**Density and mean nearest-neighbour distance of crystals that contain zinc**

The table lists density and mean nearest-neighbour distance for 12 crystals that contain zinc, calculated with PET-OMAD-S in UPET 0.3.1. Mean atomic mass needs no calculation. The formula fixes it.

```
crystal      structure  mean atomic mass (u)  density (g/cm³)  mean nearest-neighbour distance (Å)
K2MgZnF6         Fm-3m                 28.19             3.59                                2.165
Li2Zn2PN         P-4m2                 31.60             4.26                                2.230
Li2Zn2AsP        P-4m2                 41.76             4.32                                2.485
SrZn2SbP          P3m1                 74.22             5.36                                2.628
ZnSnPbSe4          I-4                101.02             5.57                                2.552
Mg2Zn3O5          C2/m                 32.47             5.63                                2.106
MgZn3O4           R-3m                 35.56             6.13                                2.122
ZnSnN2          Pca2_1                 53.03             6.51                                2.027
Ba2ZnMoO6        Fm-3m                 53.20             6.71                                2.130
Zn2Hg2Te3Se         Pm                124.21             6.95                                2.614
ZrTi2Zn2Sn2       Fmmm                 79.31             7.35                                2.714
ZnAlRh2         P4/mmm                 74.55             9.46                                2.571
```

ZnAlRh2 has the highest density in the table, 9.46 g/cm³, and K2MgZnF6 the lowest, 3.59 g/cm³. Crystals with a higher density mostly have a higher mean atomic mass as well.

Counterexample: Ba2ZnMoO6, density 6.71 g/cm³, mean atomic mass 53.20 u, against ZnSnPbSe4, density 5.57 g/cm³, mean atomic mass 101.02 u. The density is higher for Ba2ZnMoO6, the mean atomic mass lower. ZnSnPbSe4 has the heavier atoms but is the less dense of the two. Its atoms take up more room: 30.10 Å³ per atom against 13.17 Å³ for Ba2ZnMoO6. Density is mean atomic mass over volume per atom, so the larger volume outweighs the extra mass. 3 entries contain phosphorus. Their density averages 4.65 g/cm³, compared with 6.43 g/cm³ for the others.